**Density and shear modulus of crystals that contain sulfur: calculated values**

For 6 crystals that contain sulfur, the density and shear modulus were calculated with PBE+D3(BJ), using VASP. The results are collected in the following table.

| crystal | structure | density (g/cm³) | shear modulus (GPa) |
|---|---|---|---|
| PtS2 | P6_3mc | 7.748 | 32.9 |
| GeS2 | P4_2/nmc | 3.464 | 18.6 |
| Zr3SeS5 | P3m1 | 4.259 | 27.6 |
| HfS2 | P6_3mc | 6.154 | 24.4 |
| PtS2 | Pa-3 | 8.681 | 47.7 |
| Hf4SeS7 | P3m1 | 6.426 | 28.1 |

Crystals with a higher density tended to have a higher shear modulus as well. One exception was HfS2: its density was higher than that of Zr3SeS5 (6.154 g/cm³ against 4.259 g/cm³), yet its shear modulus, 24.4 GPa, was lower than the 27.6 GPa of Zr3SeS5. The highest density in the table was that of PtS2 (Pa-3), 8.681 g/cm³, and the lowest was that of GeS2, 3.464 g/cm³.